The volume per atom, formation energy and Young's modulus tabulated here were calculated for 7 crystals of space group Imma. The calculations used SevenNet-0 and were run in SevenNet.

| crystal | volume per atom (Å³) | formation energy (eV/atom) | Young's modulus (GPa) |
|---|---|---|---|
| TiTaAl4 | 16.12 | -0.4090 | 69.78 |
| ZnGeSnO4 | 13.39 | -1.2624 | 99.83 |
| HfMnW | 16.49 | -0.2460 | 104.96 |
| ZnCdSnO4 | 13.39 | -1.4116 | 117.74 |
| ZnCdGeO4 | 12.24 | -1.3689 | 131.16 |
| ZnCdSiO4 | 11.41 | -1.6823 | 155.95 |
| Zr2CO | 12.70 | -1.7139 | 225.53 |

In terms of volume per atom, HfMnW (16.49 Å³) and ZnCdSiO4 (11.41 Å³) mark the two ends of the range. Crystals with a higher formation energy tend, on the whole, to have a larger volume per atom as well. One departure from the trend involves ZnCdGeO4 and ZnCdSnO4. The formation energy is -1.3689 eV/atom for ZnCdGeO4 and -1.4116 eV/atom for ZnCdSnO4, whereas the volume per atom is 12.24 Å³ and 13.39 Å³ respectively, so the volume per atom of ZnCdGeO4 is smaller despite its higher formation energy. The volume per atom increases steadily through the series ZnCdSiO4 11.41 Å³, ZnCdGeO4 12.24 Å³, ZnCdSnO4 13.39 Å³, which differs only in one element taken from successive rows of the same group.

Calculations of this sort leave open whether each of these crystals can be made. Some have so far existed only on paper.